## Films with (11-20) faces that contain ruthenium: surface energy and density of states near the Fermi level

For 7 films with (11-20) faces that contain ruthenium, the table reports the surface energy and density of states near the Fermi level, computed at the PBE level in VASP 6.6.1.

```
crystal	crystal structure	film	surface energy (J/m²)	DOS within 0.2 eV of the Fermi level (states/eV per atom)
Al4CuRu(11-20)	R-3m	4.1 Å	1.3	0.8
AgRu(11-20)	WC type	5.4 Å	1.2	1.2
Ru(11-20)	hcp	9.5 Å	3.4	1.4
NiRu(11-20)	R-3m	9.2 Å	2.5	1.8
CuRu3(11-20)	P-6m2	4.1 Å	2.7	1.5
IrRuSi4(11-20)	R-3m	6.0 Å	1.2	0.5
CoNiRuGe6(11-20)	P3m1	8.1 Å	0.9	0.6
```

Of the crystals listed, NiRu(11-20) has the highest density of states near the Fermi level (1.8 states/eV per atom) and IrRuSi4(11-20) the lowest (0.5 states/eV per atom). Across the table, the surface energy mostly rises with the density of states near the Fermi level, though not in every case. NiRu(11-20) and Ru(11-20) run against the tendency: with a density of states near the Fermi level of 1.8 states/eV per atom against 1.4 states/eV per atom, NiRu(11-20) has the higher density of states near the Fermi level, whereas its surface energy, 2.5 J/m² against 3.4 J/m², is lower.